We consider 12 tin-doped crystals that contain tellurium. Their change in volume per atom and distance to the site's neighbours were calculated at the PBE+D3(BJ) level with VASP and are listed in the table.

| crystal | crystal structure | defect | change in volume (%) | mean distance to neighbours (Å) |
|---|---|---|---|---|
| Bi2Sb2Te5Se | Cm | Sn-doped, cell of 30 atoms | -1.0 | 3.111 |
| Bi2TeSe2 | R-3m | Sn-doped, cell of 35 atoms | -0.9 | 3.001 |
| Bi3Sb3Te8Se | Cm | Sn-doped, cell of 30 atoms | -0.8 | 3.123 |
| Sb4Te3Se3 | P-1 | Sn-doped, cell of 30 atoms | -0.7 | 3.011 |
| BiSb3Te2Se4 | Pm | Sn-doped, cell of 30 atoms | -0.6 | 2.821 |
| Sb2TeSe2 | R-3m | Sn-doped, +3% biaxial strain in the (0001) plane, cell of 35 atoms | -0.6 | 3.034 |
| BiSb3Te4Se2 | Cm | Sn-doped, cell of 30 atoms | -0.3 | 3.072 |
| BiSb5Te6 | P3m1 | Sn-doped, cell of 36 atoms | -0.1 | 3.108 |
| In4TeSe2S | P3m1 | Sn-doped, cell of 32 atoms | 0.6 | 2.778 |
| HfPt2Te3Se3 | P3m1 | Sn-doped, cell of 36 atoms | 0.7 | 2.954 |
| Al4Te2SeS | P3m1 | Sn-doped, cell of 32 atoms | 0.8 | 2.687 |
| GaTe | P6_3/mmc | Sn-doped, cell of 32 atoms | 0.9 | 2.817 |

The largest distance to the site's neighbours in the table belongs to Sn-doped Bi3Sb3Te8Se (3.123 Å), and the smallest to Sn-doped Al4Te2SeS (2.687 Å). Crystals with a larger change in volume per atom tend to have a smaller distance to the site's neighbours, although the trend is not strict. An example that departs from the trend is Sn-doped BiSb5Te6. Its change in volume per atom of -0.1 % lies above the -0.9 % of Sn-doped Bi2TeSe2, yet its distance to the site's neighbours is larger: 3.108 Å against 3.001 Å. A further exception is found for Sn-doped BiSb3Te4Se2 and Sn-doped Sb4Te3Se3: Sn-doped BiSb3Te4Se2 has the larger change in volume per atom (-0.3 % against -0.7 %), yet its distance to the site's neighbours of 3.072 Å is larger than the value of 3.011 Å for Sn-doped Sb4Te3Se3. Taking only the 7 crystals that contain antimony, the mean distance to the site's neighbours comes to 3.040 Å. Over all other entries it is 2.847 Å.